Calculated band gaps for crystals that contain aluminium

In the following table, 14 crystals that contain aluminium are compared by their band gaps. These values come from calculations with r2SCAN+rVV10 in VASP 6.6.1. A separate method, LDA, was used to relax the crystal structures before these calculations were made. It should be said that the mean atomic mass is taken from the formula and not from the calculations.

```json
[
  {"crystal": "AlIn6Sb3As4", "structure": "Imm2", "mean atomic mass (u)": 99, "band gap (eV)": 0.218},
  {"crystal": "GaAlSb2", "structure": "Cm", "mean atomic mass (u)": 85, "band gap (eV)": 0.660},
  {"crystal": "GaAlAs2", "structure": "R3m", "mean atomic mass (u)": 62, "band gap (eV)": 1.432},
  {"crystal": "Ti4TaAl9Mo2", "structure": "Pmmm", "mean atomic mass (u)": 50, "band gap (eV)": 0.000},
  {"crystal": "Ti4TaNb2Al9", "structure": "Pmmm", "mean atomic mass (u)": 50, "band gap (eV)": 0.000},
  {"crystal": "LiAlPI", "structure": "R3m", "mean atomic mass (u)": 48, "band gap (eV)": 0.000},
  {"crystal": "AlGa3P4", "structure": "Cm", "mean atomic mass (u)": 45, "band gap (eV)": 1.723},
  {"crystal": "MnAl2Ni", "structure": "P4/mmm", "mean atomic mass (u)": 42, "band gap (eV)": 0.000},
  {"crystal": "NbAlO4", "structure": "P-4m2", "mean atomic mass (u)": 31, "band gap (eV)": 2.703},
  {"crystal": "Sc2AlGaO6", "structure": "R3", "mean atomic mass (u)": 28, "band gap (eV)": 5.079},
  {"crystal": "ScAl2GaO6", "structure": "R3", "mean atomic mass (u)": 26, "band gap (eV)": 5.443},
  {"crystal": "ZnAl2O4", "structure": "spinel", "mean atomic mass (u)": 26, "band gap (eV)": 4.896},
  {"crystal": "Mg2Sc2AlGaO8", "structure": "Pm", "mean atomic mass (u)": 26, "band gap (eV)": 4.481},
  {"crystal": "AlN", "structure": "wurtzite", "mean atomic mass (u)": 20, "band gap (eV)": 4.990}
]
```

Crystals with a higher mean atomic mass mostly have a smaller band gap, although this is a tendency and not a strict rule. GaAlAs2 and MnAl2Ni go against this tendency. GaAlAs2 has the higher mean atomic mass of the two (62 u against 42 u), but its band gap (1.432 eV) is larger than that of MnAl2Ni (0.000 eV). If the table is split, the 5 crystals that contain oxygen give a mean band gap of 4.520 eV, and the remaining crystals give 1.003 eV.